In the table, 13 crystals of space group P-6m2 that contain nitrogen appear with their lattice parameter a, formation energy and density. Each value was calculated with r2SCAN in VASP.

```
crystal     a (Å)  formation energy (eV/atom)  density (g/cm³)
ZrGeN2     3.1781                       -0.41             6.23
AlW2N3     2.8342                       -0.42            12.29
TiW2N3     2.8724                       -0.83            12.58
Ta2MoN3    2.9280                       -1.01            13.04
Ta5MoN6    2.9358                       -1.18            14.01
Nb5MoN6    2.9444                       -1.22             8.31
V5MoN6     2.7634                       -1.24             6.83
Zr4AlInN2  3.2711                       -1.24             6.55
Ta2Nb2VN5  2.9154                       -1.34            10.65
Sc2GaN3    3.6259                       -1.46             4.39
Hf2NbVN4   2.9998                       -1.53            10.92
Zr3HfAlN3  3.2229                       -1.63             7.70
Sc5GaN6    3.6815                       -1.78             4.00
```

Of all entries, Sc5GaN6 had the largest lattice parameter a (3.6815 Å) and V5MoN6 the smallest lattice parameter a (2.7634 Å). When the crystals were compared by lattice parameter a and by density, a larger lattice parameter a was mostly matched by a lower density. For Ta5MoN6 compared with V5MoN6, the tendency was reversed. The lattice parameter a was 2.9358 Å against 2.7634 Å, while the density was 14.01 g/cm³ against 6.83 g/cm³, so Ta5MoN6 had the larger lattice parameter a and still the higher density. Calculations of this kind did not show whether all of these crystals can be made, and some of them exist only on paper.